# Table of effective electron mass and minimum direct gap, single layers that contain sulfur

Calculations with LDA in CP2K 2026.2 gave effective electron mass and minimum direct gap for 11 single layers that contain sulfur. The results are listed below. These calculations start from structures relaxed with another method, PBE+D3(BJ).

```
crystal     electron mass (mₑ)  minimum direct gap (eV)
Ga3Se2S                  0.172                      2.1
MoS2                     0.460                      1.8
Mo3Se2S4                 0.528                      1.7
Mo2SeS3                  0.531                      1.7
GaIn5Se5S                0.173                      1.6
Ga2In4Se5S               0.178                      1.6
In3TeSeS                 0.181                      1.4
In6TeSe4S                0.174                      1.4
ZrSn2S6                  0.566                      1.2
ZnGa2S4                  0.181                      1.1
Zr2Se3S3                 0.378                      0.5
```

The minimum direct gap and the effective electron mass show no clear relation in this table. The minimum direct gap is largest for Ga3Se2S (2.1 eV) and smallest for Zr2Se3S3 (0.5 eV). 3 crystals contain molybdenum. Their mean minimum direct gap is 1.7 eV. For the others it is 1.4 eV.